Calculated density and volume per atom of crystals that contain selenium

We report the density and volume per atom of 15 crystals that contain selenium, calculated at the PBE+D3(BJ) level with GPAW.

| crystal | structure | density (g/cm³) | volume per atom (Å³) |
|---|---|---|---|
| Al4TeSe2S | P3m1 | 3.517 | 25.11 |
| Ti3V2Se8S2 | P3m1 | 5.404 | 19.28 |
| Ge2Sn2Se7S | Cm | 5.683 | 23.56 |
| WTeSe | P-6m2 | 9.894 | 21.84 |
| ZrHfSe3S | P3m1 | 6.316 | 23.60 |
| NbSbSe4 | P2/m | 6.113 | 24.02 |
| Sn4Se5S3 | Cm | 5.489 | 24.35 |
| Ga2TeSe | P-3m1 | 5.276 | 27.23 |
| ReSnSe4 | P-6m2 | 7.744 | 22.19 |
| W2SeS3 | P-3m1 | 8.357 | 17.98 |
| Ti2Pt3Se9S | P3m1 | 7.754 | 20.33 |
| Sn3Se4S2 | R3 | 5.553 | 24.46 |
| Sn4Se3S5 | Cm | 5.113 | 23.60 |
| TaW3Se4S4 | P3m1 | 8.606 | 18.92 |
| TaPt2Se2S4 | P-3m1 | 8.280 | 19.10 |

In general, volume per atom falls as density rises in this set. This does not hold for ZrHfSe3S and Ti3V2Se8S2: ZrHfSe3S has the higher density (6.316 g/cm³ against 5.404 g/cm³), but its volume per atom is larger (23.60 Å³ against 19.28 Å³). Heavier atoms explain why ZrHfSe3S is denser than Ti3V2Se8S2 although each atom occupies more volume. Its mean atomic mass is 90 u, compared with 63 u, and density is mean atomic mass over volume per atom. An additional deviation involves Sn3Se4S2 and Sn4Se3S5. Despite a higher density of 5.553 g/cm³ against 5.113 g/cm³ for Sn4Se3S5, Sn3Se4S2 has a volume per atom of 24.46 Å³, which is larger than the value of 23.60 Å³ for Sn4Se3S5. Although Sn3Se4S2 has the larger volume per atom, it is the denser of the two. The reason is its higher mean atomic mass, 82 u against 73 u for Sn4Se3S5, since density equals mean atomic mass over volume per atom. Among all entries, Ga2TeSe has the largest volume per atom at 27.23 Å³, while W2SeS3 has the smallest at 17.98 Å³. Nearly the same density (5.404 g/cm³, 5.489 g/cm³) does not imply similar volume per atom, as Ti3V2Se8S2 (19.28 Å³) and Sn4Se5S3 (24.35 Å³) show.

Whether each of these crystals can be synthesised is not settled by such calculations. Some of them exist only on paper.